### Exercise: minimum direct gap, effective hole mass and effective electron mass of crystals that contain aluminium

The minimum direct gap, effective hole mass and effective electron mass of 9 crystals that contain aluminium are given below. These values come from calculations with r2SCAN in GPAW 26.7.0. All crystal structures had been optimized with PBEsol before the calculations.

```
crystal            minimum direct gap (eV)  hole mass (mₑ)  electron mass (mₑ)
Al2O3 (R-3c)                          7.06             1.2                0.39
AlN (wurtzite)                        4.91             0.7                0.31
Al2GaN3 (Immm)                        3.55             0.7                0.39
ScAlGa2N4 (P-4m2)                     3.10             0.9                0.31
AlGa4InN6 (Cm)                        2.07             0.6                0.19
Sc5AlN6 (Cm)                          2.00             0.4                0.46
AlGa2As3 (I-4m2)                      1.42             0.2                0.09
InAlN2 (P3m1)                         1.37             0.5                0.17
AlIn2AsP2 (P3m1)                      1.18             0.2                0.10
```

A tendency appears when we sort by the minimum direct gap. As the minimum direct gap becomes larger, the effective hole mass mostly becomes larger. An example against the trend is AlN compared with ScAlGa2N4. With 4.91 eV against 3.10 eV, AlN has the larger minimum direct gap. Its effective hole mass, however, is smaller: 0.7 mₑ against 0.9 mₑ. Consider only the 3 crystals that contain indium. Their mean minimum direct gap comes to 1.54 eV. The remaining crystals give a mean of 3.67 eV.